Below are 20 point defects in crystals that contain vanadium. For each, density of states near the Fermi level and maximum atomic spin moment were computed with PBEsol in Quantum ESPRESSO.

| crystal | crystal structure | defect | DOS within 0.4 eV of the Fermi level (states/eV per atom) | max. spin moment of an atom (μB) |
|---|---|---|---|---|
| V3Au | Pm-3n | Ni-doped, cell of 32 atoms | 1.37 | 0.10 |
| V6HgGe | Pm-3 | Hg-on-Ge antisite, cell of 32 atoms | 1.29 | 0.00 |
| V3Pt | Pm-3n | Fe-doped, cell of 32 atoms | 1.21 | 1.68 |
| VCoSb | half-Heusler | Mo-doped, cell of 24 atoms | 1.04 | 1.23 |
| VFeN2 | P-4m2 | Mn-doped, cell of 32 atoms | 0.81 | 0.09 |
| VPtSi | half-Heusler | 12.5% Al | 0.78 | 1.05 |
| VGe3 | Pm-3n | V vacancy, cell of 31 atoms | 0.67 | 1.46 |
| Ti3VSi4 | Pmmm | 8.33% Mn | 0.67 | 1.92 |
| VClO | – | 25% S, sheet | 0.67 | 1.35 |
| V2CO2 | – | Sc-doped, sheet, cell of 20 atoms | 0.55 | 0.36 |
| VTlAgF6 | F-43m | V vacancy, cell of 35 atoms | 0.53 | 0.19 |
| TiNb2VN4 | P-3m1 | V vacancy, cell of 31 atoms | 0.52 | 0.49 |
| TiVO4 | Cmmm | O vacancy (next to 2 Ti and 1 V), cell of 23 atoms | 0.48 | 1.04 |
| VMoN2 | P3m1 | 12.5% Fe | 0.45 | 2.09 |
| VWN2 | P-6m2 | 16.7% Co | 0.43 | 1.04 |
| HfTiVN3 | P3m1 | Hf vacancy, cell of 23 atoms | 0.39 | 0.01 |
| VSbO4 | I-4m2 | O vacancy (next to 1 Sb and 2 V), cell of 23 atoms | 0.37 | 1.01 |
| HfVO4 | Cmmm | In-doped, cell of 24 atoms | 0.33 | 0.72 |
| TaNb2VO8 | Cmm2 | Nb vacancy (site 2 of 2), cell of 23 atoms | 0.30 | 0.70 |
| Mg4VN4 | P-43m | 25% C | 0.01 | 0.00 |

Across these rows, maximum atomic spin moment and density of states near the Fermi level vary without a clear pattern. The density of states near the Fermi level of Ni-doped V3Au is the highest here, at 1.37 states/eV per atom. That of Mg4VN4 with 25% C is the lowest, at 0.01 states/eV per atom.